### Computed lattice parameter a and formation energy for crystals of space group P-6m2

The lattice parameter a and formation energy given here for 11 crystals of space group P-6m2 are results of PBEsol+D3(BJ) calculations run in SIESTA 5.4.2.

```json
[
  {"crystal": "Ca2BrCl3", "a (Å)": 4.6617, "formation energy (eV/atom)": -2.3559},
  {"crystal": "KCdCO3F", "a (Å)": 4.9979, "formation energy (eV/atom)": -1.8553},
  {"crystal": "RbCdCO3F", "a (Å)": 5.0336, "formation energy (eV/atom)": -1.8445},
  {"crystal": "CsCdCO3F", "a (Å)": 5.0729, "formation energy (eV/atom)": -1.8221},
  {"crystal": "NaCdCO3F", "a (Å)": 4.9480, "formation energy (eV/atom)": -1.7548},
  {"crystal": "Mg2BrCl3", "a (Å)": 4.3116, "formation energy (eV/atom)": -1.7285},
  {"crystal": "Cd2BrCl3", "a (Å)": 4.4900, "formation energy (eV/atom)": -0.9278},
  {"crystal": "Zn2BrCl3", "a (Å)": 4.1966, "formation energy (eV/atom)": -0.8821},
  {"crystal": "Ga2SeS", "a (Å)": 3.6513, "formation energy (eV/atom)": -0.6533},
  {"crystal": "InSe", "a (Å)": 3.9907, "formation energy (eV/atom)": -0.4450},
  {"crystal": "Ga2TeSe", "a (Å)": 3.8983, "formation energy (eV/atom)": -0.3739}
]
```

Most crystals with a higher formation energy show a smaller lattice parameter a. An exception appears when CsCdCO3F is compared with Ca2BrCl3. With a formation energy of -1.8221 eV/atom against -2.3559 eV/atom, CsCdCO3F has the higher formation energy, while its lattice parameter a (5.0729 Å) is larger than that of Ca2BrCl3 (4.6617 Å). Averaged over the 3 crystals that contain selenium, the lattice parameter a is 3.8468 Å. The remaining crystals average 4.7140 Å. Along the series NaCdCO3F 4.9480 Å, KCdCO3F 4.9979 Å, RbCdCO3F 5.0336 Å, CsCdCO3F 5.0729 Å, each step down the group raises the lattice parameter a. The lattice parameter a ranges from 3.6513 Å for Ga2SeS to 5.0729 Å for CsCdCO3F.